## Minimum direct gap and volume per atom of crystals that contain oxygen

For 15 crystals that contain oxygen, the minimum direct gap and volume per atom were obtained from r2SCAN calculations in VASP and are collected in the following table. The mean atomic mass is included for reference and is derived from the chemical formula rather than from the calculations. Whether all of these crystals can actually be prepared is not shown by calculations of this type, and some of them exist only as theoretical structures.

| crystal | minimum direct gap (eV) | mean atomic mass (u) | volume per atom (Å³) |
|---|---|---|---|
| Ti2SnPb3O9 (Cmmm) | 2.765 | 65 | 12.71 |
| Rb2TaNbO6 (Fm-3m) | 2.117 | 54 | 13.19 |
| Ba2HfTiO6 (Amm2) | 3.437 | 60 | 13.81 |
| CaAl2SnO6 (R32) | 1.726 | 31 | 9.98 |
| Mg5CdO6 (P4/mmm) | 3.674 | 27 | 10.12 |
| SrZrAl2O6 (R32) | 3.957 | 33 | 10.22 |
| KBaTiNbO6 (F-43m) | 2.029 | 41 | 12.77 |
| RbLiSO (P3m1) | 1.063 | 35 | 22.80 |
| TiO2 (P6_422) | 3.959 | 27 | 19.79 |
| ZrGeO4 (P-42_1m) | 3.158 | 38 | 11.06 |
| MgVSbO6 (Cm) | 2.137 | 33 | 11.62 |
| K2TaNbO6 (Pmm2) | 2.504 | 45 | 12.85 |
| SrGe2O5 (P-1) | 3.138 | 39 | 12.02 |
| SiGeSn2O8 (C2) | 3.300 | 39 | 15.81 |
| CaLaScO4 (I4mm) | 2.856 | 41 | 14.76 |

The minimum direct gap ranges from 1.063 eV for RbLiSO to 3.959 eV for TiO2. When the minimum direct gap is compared with the mean atomic mass, no clear pattern emerges.